## Crystals of four elements, with calculated minimum direct gaps

This entry gives minimum direct gaps for 17 crystals of four elements. The values come from LDA calculations in Quantum ESPRESSO 7.5. Before these calculations, all structures had been relaxed with PBE+D3(BJ). The mean atomic mass is given for reference. It follows directly from the formula.

| crystal | structure | minimum direct gap (eV) | mean atomic mass (u) |
|---|---|---|---|
| MgCdI2Br2 | Pmm2 | 2.126 | 91.72 |
| CaMg2HgO4 | R3m | 1.360 | 44.16 |
| Mo2TeSeS2 | P3m1 | 1.291 | 77.10 |
| Sb2TeSeS | R3m | 0.576 | 96.43 |
| ScNbBr2N2 | Pmm2 | 0.783 | 54.28 |
| ZrHf2TiS8 | P2/m | 0.235 | 62.71 |
| Ga4TeSeS2 | P3m1 | 0.210 | 68.70 |
| ZrHfSnS6 | P3m1 | 1.405 | 64.53 |
| Ga4TeSe2S | R3m | 0.363 | 74.56 |
| NaBH8O7 | P-1 | 3.872 | 9.05 |
| WMoTe2Se2 | P3m1 | 1.176 | 115.49 |
| Sb2S2IBr | Pmn2_1 | 1.618 | 85.74 |
| GaCuBr2Cl2 | Cm | 0.606 | 60.66 |
| LaYGeI2 | R3m | 0.353 | 110.85 |
| Al4Te2SeS | P3m1 | 1.006 | 59.27 |
| ZrHfN2Cl2 | R3m | 2.218 | 61.44 |
| HfSnSe2S2 | P3m1 | 1.209 | 86.54 |

The minimum direct gap of NaBH8O7 is 3.872 eV, the largest here. The minimum direct gap of Ga4TeSeS2 is 0.210 eV, the smallest here. No clear trend connects mean atomic mass with minimum direct gap for these crystals.